This table gathers 9 crystals that contain cadmium and gives the formation energy and band gap of each, as MS-B86bl predicts them in VASP.

| crystal | structure | formation energy (eV/atom) | band gap (eV) |
|---|---|---|---|
| MgCd2O3 | P3m1 | -1.3792 | 0.5 |
| CdBr2 | fluorite | -0.4946 | 0.7 |
| Cd3Te2Se | Imm2 | -0.4857 | 0.7 |
| Zn2CdC3N6 | C2/m | 0.1842 | 2.4 |
| ZnCd2C3N6 | C2/m | 0.2030 | 2.5 |
| NaCdF3 | cubic perovskite | -2.1284 | 3.1 |
| KCdF3 | cubic perovskite | -2.2888 | 3.5 |
| RbCdF3 | cubic perovskite | -2.3018 | 3.6 |
| CsCdF3 | cubic perovskite | -2.2960 | 3.6 |

Between RbCdF3, at -2.3018 eV/atom, and ZnCd2C3N6, at 0.2030 eV/atom, lie the formation energies of all the other crystals. Sort the crystals by band gap, and their formation energies mostly run the other way.

The trend does not hold for ZnCd2C3N6 and MgCd2O3. The band gap of ZnCd2C3N6 (2.5 eV) exceeds that of MgCd2O3 (0.5 eV), while the formation energy of ZnCd2C3N6 (0.2030 eV/atom) is higher than the -1.3792 eV/atom of MgCd2O3. The mean formation energy reaches -2.2538 eV/atom in the 4 crystals that contain fluorine and -0.3945 eV/atom in the remaining crystals.